## Calculated Debye temperature and shear modulus of crystals with the zinc-blende structure

The table below lists the Debye temperature and shear modulus of 11 crystals with the zinc-blende structure, calculated with PBE+D3 in SIESTA.

```
crystal,elastic Debye temperature (K),shear modulus (GPa)
GaP,423.9,50.18
AlAs,385.1,39.99
AlSb,291.5,30.88
InP,287.2,30.45
GaSb,253.0,30.04
InAs,231.6,24.83
InSb,190.4,19.55
ZnTe,193.4,17.43
MgTe,179.1,11.13
CdTe,136.4,10.05
CuBr,155.7,8.92
```

- With a shear modulus of 50.18 GPa, GaP stands at the top of the set. CuBr stands at the bottom, with 8.92 GPa.
- On the whole, a higher shear modulus is accompanied by a higher Debye temperature.
- An exception is InSb. Its shear modulus (19.55 GPa) is higher than that of ZnTe (17.43 GPa), yet its Debye temperature, 190.4 K, is lower than the 193.4 K of ZnTe.
- Along the series AlSb 30.88 GPa, GaSb 30.04 GPa, InSb 19.55 GPa, in which one element moves down a group of the periodic table, the shear modulus falls at each step.
- Averaged over the 3 crystals that contain tellurium, the shear modulus is 12.87 GPa. The remaining crystals average 29.36 GPa.